I calculated the ionisation energy and band gap of 12 films with (001) faces with HSE06, using VASP, and collected the results in the following table. Before these calculations, all structures had been relaxed with PBE.

| crystal | crystal structure | film | ionisation energy (eV) | band gap (eV) |
|---|---|---|---|---|
| Na2InCuP2(001) | P-4m2 | 21.3 Å | 2.58 | 0.798 |
| Hg2As3I(001) | C2/c | 4.2 Å | 5.51 | 1.975 |
| ZnWO4(001) | P2/c | 10.0 Å | 8.91 | 4.702 |
| Si(001) | C2/m | 17.4 Å, H-capped | 5.21 | 1.433 |
| GeO2(001) | P4_12_12 | 9.1 Å | 9.34 | 3.751 |
| TlI(001) | rock salt | 10.7 Å | 5.89 | 3.193 |
| TiO2(001) | P4_2/mnm | 8.9 Å | 7.40 | 4.029 |
| SiGeO4(001) | P2_1/c | 9.4 Å | 8.49 | 4.368 |
| SnO2(001) | rutile | 9.7 Å | 7.77 | 1.986 |
| SiO2(001) | P4_12_12 | 7.1 Å | 9.34 | 5.264 |
| HfTiO4(001) | P2/c | 5.1 Å | 7.14 | 4.458 |
| PbS(001) | rock salt | 18.0 Å | 4.86 | 1.694 |

At the top end, the band gap of SiO2(001) was 5.264 eV. At the bottom end was Na2InCuP2(001), with a band gap of 0.798 eV. Crystals with a larger band gap tended to have a higher ionisation energy as well. An exception to this was HfTiO4(001): its band gap (4.458 eV) was larger than that of GeO2(001) (3.751 eV), but its ionisation energy (7.14 eV) was lower than that of GeO2(001) (9.34 eV). For the 7 crystals that contain oxygen, the mean band gap came to 4.080 eV, compared with 1.819 eV for all the others.